# Calculated densities of states near the Fermi level of crystals of space group P3m1 that contain germanium

This page gathers densities of states near the Fermi level for 15 crystals of space group P3m1 that contain germanium. None of these numbers are measured. They come from WC calculations run in FLEUR. We did not relax the structures with the same method. They had already been relaxed with PBE. The mean atomic mass does not come out of the calculations but follows from the chemical formula.

```
crystal     DOS within 0.2 eV of the Fermi level (states/eV per atom)  mean atomic mass (u)
Si2GeC                                                          0.246                  35.2
Co2Ni2SiGe                                                      0.791                  56.0
Co7SiGe                                                         1.165                  57.0
Ge3C                                                            0.200                  57.5
Cu7SiGe                                                         0.252                  60.6
GaCdGeH                                                         0.253                  63.9
SiGe4Sn3                                                        0.185                  84.3
SiGe2Sn3                                                        0.150                  88.2
Ni2Ir2SiGe                                                      0.639                 100.4
SiGe4Pb3                                                        0.342                 117.5
Ge2Sn3Pb                                                        0.209                 118.1
GeSn2Pb                                                         0.249                 129.3
SiGe2Pb3                                                        0.161                 132.5
La2InAu2Ge                                                      0.661                 143.2
Au7SiGe                                                         0.327                 164.4
```

The density of states near the Fermi level ranges from 0.150 states/eV per atom for SiGe2Sn3 up to 1.165 states/eV per atom for Co7SiGe. Knowing the mean atomic mass of one of these crystals tells you little about its density of states near the Fermi level. Co7SiGe and Ge3C almost match in mean atomic mass, at 57.0 u and 57.5 u, but differ clearly in density of states near the Fermi level, at 1.165 states/eV per atom and 0.200 states/eV per atom. The 4 crystals that contain tin have a mean density of states near the Fermi level of 0.198 states/eV per atom. For the others the mean is 0.458 states/eV per atom.